# Table of mean nearest-neighbour distance and formation energy for crystals of space group P4/m

For 14 crystals of space group P4/m, the mean nearest-neighbour distance and formation energy were calculated with PBEsol using VASP, and the results are collected in the table below. Unlike the other columns, the mean atomic mass requires no calculation, as it is fixed by the formula.

```
crystal	mean nearest-neighbour distance (Å)	formation energy (eV/atom)	mean atomic mass (u)
Li2NbBiSe6	2.6472	-0.425	79
Ti2Ga3	2.6257	-0.518	61
HfTi5Ge4	2.5887	-0.720	71
Ga3Mo2	2.5504	-0.048	80
Al5NiRh4	2.5372	-0.989	61
HfTi5Si4	2.5137	-0.825	53
VCrNi8	2.4462	-0.111	57
Ga4InAg3S8	2.4019	-0.457	61
Sr2ZrSnO6	2.1732	-2.879	48
Sr4ZrHf3O12	2.1702	-3.480	58
Sr2HfSnO6	2.1683	-2.928	57
Sr2TiSnO6	2.1005	-2.797	44
Li2NbBiO6	2.0668	-1.822	41
Li2BiAsO6	1.9778	-1.227	39
```

Crystals with a larger mean nearest-neighbour distance generally have a higher mean atomic mass as well, although the trend is not without exceptions. For HfTi5Si4 and Sr4ZrHf3O12 the pattern is reversed: HfTi5Si4 has the larger mean nearest-neighbour distance (2.5137 Å vs 2.1702 Å) but the lower mean atomic mass (53 u vs 58 u).